# Films that contain zinc: computed electron affinity, minimum direct gap and ionisation energy

The electron affinity, minimum direct gap and ionisation energy given below were computed for 8 films that contain zinc at the HSE06 level, with the unnamed plane-wave code used for all runs. All structures were relaxed with PBEsol before these calculations were carried out.

| crystal | crystal structure | film | electron affinity (eV) | minimum direct gap (eV) | ionisation energy (eV) |
|---|---|---|---|---|---|
| ZnHgSeS(11-20) | P3m1 | 8.1 Å | 4.0 | 2.2 | 6.211 |
| MgZnCdP2(11-20) | – | 8 Å, Cd at the surface | 3.6 | 1.0 | 4.623 |
| ZnSnF6(10-10) | R-3 | 6.0 Å | 5.6 | 4.7 | 10.221 |
| MgZn4Se4S(11-20) | R3m | 8.0 Å | 3.3 | 3.2 | 6.486 |
| K2ZnCdBi2(11-20) | P-6m2 | 7.2 Å | 3.3 | 0.8 | 4.062 |
| Mg2ZnO3(11-20) | P-3m1 | 4.5 Å | 3.2 | 1.9 | 5.084 |
| MgZnSe2(11-20) | R3m | 10.2 Å | 3.3 | 3.2 | 6.519 |
| MgZnBeP2(11-20) | – | 8 Å, Be at the surface | 3.4 | 1.9 | 5.364 |

Of all entries, ZnSnF6(10-10) has the largest minimum direct gap, at 4.7 eV, while K2ZnCdBi2(11-20) has the smallest minimum direct gap, at 0.8 eV. On the whole, ionisation energy increases along with minimum direct gap: where the minimum direct gap is larger, the ionisation energy is usually higher too.